We computed the lattice parameter a, density, minimum optical phonon frequency and Young's modulus of 8 crystals with the half-Heusler structure that contain phosphorus with PET-OMat-S in UPET 0.3.1. The values are listed below.

\begin{tabular}{lrrrr}
\hline
crystal & a (Å) & density (g/cm³) & min. optical phonon at Γ (cm⁻¹) & Young's modulus (GPa) \\
\hline
MnPtP & 5.8538 & 9.30 & 199 & 57.4 \\
NaZnP & 6.1442 & 3.42 & 161 & 43.6 \\
TmNiP & 5.8917 & 8.40 & 198 & 150.2 \\
TiCoP & 5.4460 & 5.67 & 303 & 254.8 \\
ZnCuP & 5.6738 & 5.81 & 108 & 112.4 \\
VFeP & 5.3309 & 6.04 & 313 & 304.2 \\
ZrCoP & 5.6912 & 6.53 & 259 & 222.2 \\
NbFeP & 5.5743 & 6.89 & 284 & 257.6 \\
\hline
\end{tabular}

The Young's modulus ranges from 43.6 GPa for NaZnP to 304.2 GPa for VFeP. In most cases, a higher minimum optical phonon frequency goes together with a higher Young's modulus. MnPtP is an exception to this trend: its minimum optical phonon frequency is higher than that of TmNiP (199 cm⁻¹ against 198 cm⁻¹), yet its Young's modulus is lower (57.4 GPa against 150.2 GPa).